This table holds density and volume per atom of 7 crystals that contain copper. None of it is measured. I calculated everything with r2SCAN in VASP.

| crystal | structure | density (g/cm³) | volume per atom (Å³) |
|---|---|---|---|
| Al2Cu | P4/mmm | 4.10 | 15.86 |
| Al6Cu5Pt | Pmmm | 7.07 | 13.21 |
| TlCu4S3 | P4/mmm | 6.59 | 17.47 |
| AlCuTe2 | R3m | 5.21 | 27.53 |
| CuAgHgGeSe4 | Aem2 | 6.29 | 25.08 |
| Al2CuPtRu2 | P4/mmm | 10.63 | 13.40 |
| MgCu4Sn | F-43m | 7.72 | 14.24 |

Of all entries, AlCuTe2 has the largest volume per atom (27.53 Å³) and Al6Cu5Pt the smallest (13.21 Å³). The density and the volume per atom tend to move in opposite directions here.

Compare CuAgHgGeSe4 and Al2Cu. The density of CuAgHgGeSe4 is higher (6.29 g/cm³ against 4.10 g/cm³), but its volume per atom, 25.08 Å³, is larger than that of Al2Cu, 15.86 Å³. The larger volume per atom of CuAgHgGeSe4 does not make it the less dense of the two. The mean atomic mass is 95.06 u for CuAgHgGeSe4 and 39.17 u for Al2Cu, and this heavier mass is what makes CuAgHgGeSe4 denser.